The table lists the formation energy and volume per atom of 15 crystals of space group R-3m that contain niobium, calculated with PET-OMAD-S in UPET.

| crystal | formation energy (eV/atom) | volume per atom (Å³) |
|---|---|---|
| NbMo4 | 0.3494 | 16.2 |
| ZrNb | 0.2305 | 19.9 |
| HfNb | 0.2178 | 19.7 |
| ScNb | 0.2118 | 19.6 |
| Nb3W | -0.0053 | 17.0 |
| NbMo3 | -0.0561 | 15.8 |
| Nb2AlC | -0.5194 | 14.5 |
| Nb4VC5 | -0.5835 | 10.6 |
| Nb5Al2C3 | -0.5908 | 13.7 |
| TaNb4P5 | -0.6619 | 16.0 |
| TaNb2B6 | -0.7674 | 9.1 |
| Nb5C2N3 | -0.9937 | 10.8 |
| Nb4CN3 | -1.0778 | 10.7 |
| Ti2Nb3N5 | -1.5021 | 10.0 |
| HfNbN2 | -1.5707 | 10.9 |

Formation energy ranges from -1.5707 eV/atom for HfNbN2 to 0.3494 eV/atom for NbMo4. As a rule, a larger volume per atom goes with a higher formation energy, though not in every case. HfNbN2 and TaNb2B6 do not fit. The volume per atom is larger for HfNbN2 (10.9 Å³ against 9.1 Å³), while the formation energy of HfNbN2 is lower (-1.5707 eV/atom against -0.7674 eV/atom).